### Calculated minimum optical phonon frequency, c-axis product of resistivity and mean free path, density and Drude plasma energy of crystals that contain sodium

The table lists the minimum optical phonon frequency, c-axis product of resistivity and mean free path, density and Drude plasma energy of 8 crystals that contain sodium, which I calculated with PBEsol in the unnamed plane-wave code.

```
crystal,structure,min. optical phonon at Γ (cm⁻¹),c-axis product of resistivity and mean free path (×10⁻¹⁶ Ω m²),density (g/cm³),Drude plasma energy (eV)
NaTiO2,R-3m,192.07,203.00,4.13,3.9
NaMgGe,P4/nmm,96.11,59.18,2.84,4.0
NaCdSi,P4/nmm,84.18,42.68,4.03,4.6
NaCuSi,P6_3/mmc,65.35,14.80,3.25,6.9
NaSiSn,P4/nmm,60.19,169.85,3.60,5.2
Na2Zn,I4/mcm,57.53,8.89,2.39,5.3
NaIn2,P6_3/mmc,34.41,8.68,5.43,5.8
NaAu2,P6/mmm,23.01,9.09,12.42,7.3
```

Of all entries, NaAu2 shows the highest Drude plasma energy, at 7.3 eV, while the lowest Drude plasma energy belongs to NaTiO2, at 3.9 eV. Broadly, the Drude plasma energy falls as the minimum optical phonon frequency rises across the table, though not in every case. This does not hold for NaCuSi and Na2Zn. With 65.35 cm⁻¹ against 57.53 cm⁻¹, NaCuSi has the higher minimum optical phonon frequency, yet its Drude plasma energy is higher: 6.9 eV against 5.3 eV.